Below, the density of states near the Fermi level, work function and mean nearest-neighbour distance of 13 films that contain hafnium are shown. These values were obtained from PBEsol calculations in the unnamed code.

| crystal | crystal structure | film | DOS within 0.2 eV of the Fermi level (states/eV per atom) | work function (eV) | mean nearest-neighbour distance (Å) |
|---|---|---|---|---|---|
| HfCo4Ge6(001) | I-42m | 8.5 Å | 0.52 | 4.96 | 2.34 |
| ScZr3Hf4Si8(001) | – | 12 Å, Sc at the surface | 0.61 | 3.15 | 2.54 |
| ZrHfTiN3(11-20) | P3m1 | 6.3 Å | 0.47 | 3.19 | 2.07 |
| Hf2Ti3W5C10(11-20) | – | 8 Å, Hf at the surface | 0.48 | 4.10 | 2.09 |
| Hf6C5(110) | C2/m | 4.7 Å | 0.69 | 3.11 | 2.15 |
| HfTi2N3(10-10) | P-3m1 | 7.9 Å | 0.50 | 4.08 | 2.02 |
| Lu3Hf2(0001) | – | 13 Å, Hf at the surface | 1.98 | 4.15 | 3.16 |
| Hf2CO(10-10) | R-3m | 5.6 Å | 0.47 | 4.07 | 2.10 |
| HfMoAs2(010) | Imm2 | 7.1 Å | 0.70 | 4.46 | 2.58 |
| HfSn2(0001) | – | 13 Å, Sn at the surface | 0.57 | 4.06 | 2.95 |
| HfTiGa2As2(100) | C2 | 8.9 Å | 0.62 | 4.29 | 2.63 |
| HfFe6Ge6(10-11) | P6/mmm | 7.5 Å | 0.92 | 4.65 | 2.43 |
| Hf4N3(100) | I4/mmm | 11.2 Å | 0.48 | 2.86 | 2.19 |

The mean nearest-neighbour distance and the density of states near the Fermi level tend to rise together. A larger mean nearest-neighbour distance is mostly found with a higher density of states near the Fermi level. HfSn2(0001) is an exception. Its mean nearest-neighbour distance is larger than that of HfFe6Ge6(10-11) (2.95 Å against 2.43 Å). Yet its density of states near the Fermi level, 0.57 states/eV per atom, is lower than that of HfFe6Ge6(10-11), 0.92 states/eV per atom.